### The net spin moment per atom, elastic constant C11 and Young's modulus of crystals that contain nitrogen from calculation

The table lists the net spin moment per atom, elastic constant C11 and Young's modulus of 11 crystals that contain nitrogen, calculated with PBEsol in the unnamed plane-wave code.

```
crystal   structure  net moment per atom (μB)  C11 (GPa)  Young's modulus (GPa)
GdYN2         P-6m2                     1.750      175.2                    127
VAlN2         P-4m2                     0.404      250.0                    165
AlRuN2        P-4m2                     0.135      313.5                    195
ZrRuN2       P4/mmm                     0.117      419.2                    230
Fe2N3         P-3m1                     0.856      396.8                    348
Zr2VN3       I4/mmm                     0.187      449.1                    359
ZrVN2        P4/mmm                     0.203      470.9                    389
HfCrCN       P4/mmm                     0.536      510.5                    412
Hf2CrCN2       P3m1                     0.333      509.7                    419
Hf3VN4        Pm-3m                     0.222      624.0                    429
TiCrCN       P4/mmm                     0.302      473.7                    432
```

The elastic constant C11 and the net spin moment per atom did not follow each other in any evident way. The largest net spin moment per atom in the table was found for GdYN2, at 1.750 μB, and the smallest for ZrRuN2, at 0.117 μB. These results did not indicate whether all listed crystals are accessible in practice, and some of them have been described only on paper.